**The density and elastic constant C13 of crystals of space group P4/mmm that contain aluminium**

This table gathers density and elastic constant C13 for 18 crystals of space group P4/mmm that contain aluminium. All of them came from PBE calculations run in VASP.

| crystal | density (g/cm³) | C13 (GPa) |
|---|---|---|
| TaNb2AlW4 | 14.0 | 182.9 |
| Al2CoPt | 9.7 | 150.1 |
| Al2CuIr | 9.5 | 141.7 |
| Al2CoRu | 7.0 | 132.1 |
| TiAlCo2 | 6.4 | 131.1 |
| LaYAl2O6 | 5.9 | 120.9 |
| HfAl2GeO6 | 6.7 | 118.5 |
| HfAl2SnO6 | 7.2 | 116.5 |
| HfAl2PbO6 | 8.6 | 114.8 |
| Al2NiRu | 6.9 | 114.7 |
| NbAlPb2O6 | 8.4 | 112.0 |
| HfAlC2 | 8.3 | 109.5 |
| VAl | 4.5 | 97.3 |
| Ca2NbAlO6 | 4.2 | 94.6 |
| TiAl2Ag | 5.4 | 84.2 |
| TiAl5CoMo | 4.8 | 79.2 |
| TiNbAl5Co | 4.6 | 69.6 |
| AlSnAsSe | 5.4 | 21.1 |

The density and the elastic constant C13 tended to go up together in this table. The tendency did not hold for NbAlPb2O6 and TiAlCo2. Although NbAlPb2O6 had the higher density, 8.4 g/cm³ against 6.4 g/cm³, its elastic constant C13 was lower (112.0 GPa against 131.1 GPa).

The series HfAl2GeO6 118.5 GPa, HfAl2SnO6 116.5 GPa, HfAl2PbO6 114.8 GPa replaced one element by the next one down its group, and the elastic constant C13 dropped with each step. The highest elastic constant C13 belonged to TaNb2AlW4 (182.9 GPa), the lowest to AlSnAsSe (21.1 GPa).